The table below lists the defect formation energy, maximum shift of a host atom and outward shift of the neighbours of 10 point defects in crystals that contain oxygen, calculated with MACE-MPA-0 in MACE 0.3.16.

```
crystal	crystal structure	defect	defect formation energy (eV)	max. shift of a host atom (Å)	mean outward shift of neighbours (Å)
AlIn2Cu3O6	P-3m1	Al vacancy, cell of 47 atoms	7.581	0.275	0.26
ZnAl4CdO8	Cm	Al vacancy (site 2 of 4), cell of 27 atoms	10.237	0.309	0.25
In2O3	R-3c	In vacancy, cell of 29 atoms	3.483	0.225	0.21
Mg5CdO6	C2/m	Cd-on-Mg antisite (site 2 of 3), cell of 36 atoms	3.766	0.173	0.12
Sr2HfTiO6	I4/m	Hf-on-Ti antisite, cell of 40 atoms	-1.160	0.131	0.07
ZrHf2TiO8	I-4	Zr-on-Hf antisite (4-fold site), cell of 24 atoms	0.602	0.030	0.03
NaLiCu2O4	P-1	O vacancy (4-fold site), cell of 23 atoms	2.112	0.219	0.01
AlGa3O6	R3	O vacancy (site 1 of 2), cell of 39 atoms	5.277	0.325	-0.07
Cu2O	Pn-3m	Cu vacancy, cell of 47 atoms	-0.649	0.103	-0.10
ZnO	P4_2/mnm	O vacancy, cell of 31 atoms	1.113	0.295	-0.23
```

Compare the defect formation energy and maximum shift of a host atom columns: a higher defect formation energy tends to go with a larger maximum shift of a host atom. The O vacancy in ZnO and the Cd-on-Mg antisite in Mg5CdO6 break the rule: the Cd-on-Mg antisite in Mg5CdO6 has a higher defect formation energy (3.766 eV against 1.113 eV) and still a smaller maximum shift of a host atom (0.173 Å against 0.295 Å). The maximum shift of a host atom ranges from 0.030 Å for the Zr-on-Hf antisite in ZrHf2TiO8 up to 0.325 Å for the O vacancy in AlGa3O6.

These are neutral defects, and their energies refer to exchange of atoms with the pure elements.